### Crystals of two elements: degree of spin polarisation near the Fermi level, density of states near the Fermi level and maximum atomic spin moment

Below are the degree of spin polarisation near the Fermi level, density of states near the Fermi level and maximum atomic spin moment of 13 crystals of two elements. All values come from calculations with PBEsol in VASP.

| crystal | degree of spin polarisation (%) | DOS within 0.2 eV of the Fermi level (states/eV per atom) | max. spin moment of an atom (μB) |
|---|---|---|---|
| Co3Pd2 (C2/m) | 72.3 | 0.9 | 1.8 |
| GdC2 (I4/mmm) | 29.7 | 0.3 | 6.7 |
| Co7Pt (Fmm2) | 63.5 | 0.8 | 1.7 |
| ErSb (rock salt) | 89.0 | 3.9 | 2.6 |
| ZrMn2 (cubic Laves) | 35.9 | 1.1 | 0.8 |
| Fe4Ru (Fmmm) | 14.2 | 1.0 | 2.4 |
| FeO (P4_2/mmc) | 69.6 | 1.0 | 2.0 |
| TiFe3 (Cu3Au type) | 40.2 | 1.4 | 1.4 |
| Mn3Si (P6_3/mmc) | 44.2 | 1.4 | 1.3 |
| Fe2Ir7 (P-31m) | 5.7 | 1.1 | 2.1 |
| MnFe4 (Fmmm) | 43.3 | 1.0 | 2.2 |
| Al2Ni3 (P4/mmm) | 8.5 | 0.6 | 0.2 |
| Co3Pd (Pmmm) | 72.2 | 1.0 | 1.8 |

Among these crystals, ErSb has the highest density of states near the Fermi level, at 3.9 states/eV per atom, while GdC2 has the lowest, at 0.3 states/eV per atom. Between the density of states near the Fermi level and the degree of spin polarisation near the Fermi level, no clear relation can be seen in these results.